We calculated the density of states near the Fermi level and volume per atom of 13 crystals that contain bismuth with RPBE, running the calculations in SIESTA 5.4.2. The table gathers the results.

| crystal | structure | DOS within 0.2 eV of the Fermi level (states/eV per atom) | volume per atom (Å³) |
|---|---|---|---|
| SnBi | Cmce | 0.566 | 31.9 |
| La2FeBiO6 | P-6m2 | 0.259 | 17.0 |
| Zr6BiSb | P-6m2 | 1.241 | 23.4 |
| Rb4CuBiBr3 | P-6m2 | 0.345 | 51.4 |
| Sc6BiSb | P-6m2 | 1.386 | 24.0 |
| BaBiO3 | cubic perovskite | 0.183 | 18.0 |
| Hf6BiSb | P-6m2 | 1.237 | 22.9 |
| CuAg2Bi | P3m1 | 0.377 | 21.5 |
| Pb2BiAsS6 | C2/m | 0.688 | 26.3 |
| Ti6BiSb | P-6m2 | 1.570 | 19.0 |
| LaTi2BiO6 | R32 | 0.500 | 12.8 |
| GaBi | zinc blende | 0.118 | 35.5 |
| AlInBi2 | Pmmm | 0.452 | 29.6 |

Plotting density of states near the Fermi level against volume per atom for these crystals would give no clear trend. In Ti6BiSb 1.570 states/eV per atom, Zr6BiSb 1.241 states/eV per atom, Hf6BiSb 1.237 states/eV per atom, a single element is replaced by the next one down its group each time, and the density of states near the Fermi level goes down with each replacement. The highest density of states near the Fermi level belongs to Ti6BiSb (1.570 states/eV per atom), the lowest to GaBi (0.118 states/eV per atom). Splitting the table helps here. Crystals that contain antimony, 4 in all, average 1.359 states/eV per atom in density of states near the Fermi level, and the rest average 0.388 states/eV per atom.